Calculated maximum atomic spin moment and formation energy for crystals of space group P4_2/mmc

For 9 crystals of space group P4_2/mmc, the maximum atomic spin moment and formation energy were calculated with PBEsol, using Quantum ESPRESSO 7.5, and the results are collected in the following table. The column with the mean atomic mass requires no calculation, since it is determined by the formula alone.

```
crystal    max. spin moment of an atom (μB)  formation energy (eV/atom)  mean atomic mass (u)
MnPtBi                                4.091                        0.07                   153
MnPtSb                                3.984                       -0.13                   124
MnPtSn                                3.946                       -0.20                   123
MnPtAs                                3.891                       -0.10                   108
MnPtGe                                3.728                       -0.18                   108
MnNi2Sb                               3.563                        0.05                    74
HfCoNiSi2                             0.202                       -0.80                    70
MnNi2Si                               3.106                       -0.29                    50
FeO                                   1.840                       -0.97                    36
```

On the whole, the crystals with the higher formation energy are also those with the larger maximum atomic spin moment. MnNi2Sb and MnPtSn form an exception: with formation energy values of 0.05 eV/atom and -0.20 eV/atom, the maximum atomic spin moment of MnNi2Sb (3.563 μB) is smaller than that of MnPtSn (3.946 μB). A mean formation energy of -0.11 eV/atom is found for the 5 crystals that contain platinum, compared with -0.50 eV/atom for the rest.